**Calculated formation energy, elastic constant C12 and minimum optical phonon frequency for crystals that contain rhodium**

The table below lists the formation energy, elastic constant C12 and minimum optical phonon frequency of 8 crystals that contain rhodium, which I calculated with PET-OMat-S in UPET.

```json
[
  {"crystal": "MnNiRhGe (F-43m)", "formation energy (eV/atom)": -0.2886, "C12 (GPa)": 188.66, "min. optical phonon at Γ (cm⁻¹)": 122},
  {"crystal": "Al2CuRh (P4mm)", "formation energy (eV/atom)": -0.4951, "C12 (GPa)": 160.88, "min. optical phonon at Γ (cm⁻¹)": 135},
  {"crystal": "MnNiRhPb (F-43m)", "formation energy (eV/atom)": 0.0553, "C12 (GPa)": 141.96, "min. optical phonon at Γ (cm⁻¹)": 105},
  {"crystal": "Al4Pt3Rh (R3)", "formation energy (eV/atom)": -1.0332, "C12 (GPa)": 132.63, "min. optical phonon at Γ (cm⁻¹)": 92},
  {"crystal": "Ti3Al3RhRu5 (P4mm)", "formation energy (eV/atom)": -0.7737, "C12 (GPa)": 127.00, "min. optical phonon at Γ (cm⁻¹)": 60},
  {"crystal": "Co2Rh (CdI2 type)", "formation energy (eV/atom)": 0.0706, "C12 (GPa)": 114.08, "min. optical phonon at Γ (cm⁻¹)": 109},
  {"crystal": "AlCuRh (P3m1)", "formation energy (eV/atom)": -0.2897, "C12 (GPa)": 100.48, "min. optical phonon at Γ (cm⁻¹)": 93},
  {"crystal": "CdRhGe3 (I4mm)", "formation energy (eV/atom)": -0.0604, "C12 (GPa)": 72.35, "min. optical phonon at Γ (cm⁻¹)": 59}
]
```

As a rule in this table, a higher elastic constant C12 goes together with a higher minimum optical phonon frequency. One pair that does not fit is Al4Pt3Rh (elastic constant C12 132.63 GPa, minimum optical phonon frequency 92 cm⁻¹) and Co2Rh (elastic constant C12 114.08 GPa, minimum optical phonon frequency 109 cm⁻¹). The elastic constant C12 of Al4Pt3Rh is higher, and still its minimum optical phonon frequency is lower. Ti3Al3RhRu5 and AlCuRh also go against the trend: Ti3Al3RhRu5 has the higher elastic constant C12 (127.00 GPa against 100.48 GPa), yet its minimum optical phonon frequency is lower, 60 cm⁻¹ against 93 cm⁻¹ for AlCuRh. I get the highest elastic constant C12 for MnNiRhGe, at 188.66 GPa, and the lowest elastic constant C12 for CdRhGe3, at 72.35 GPa.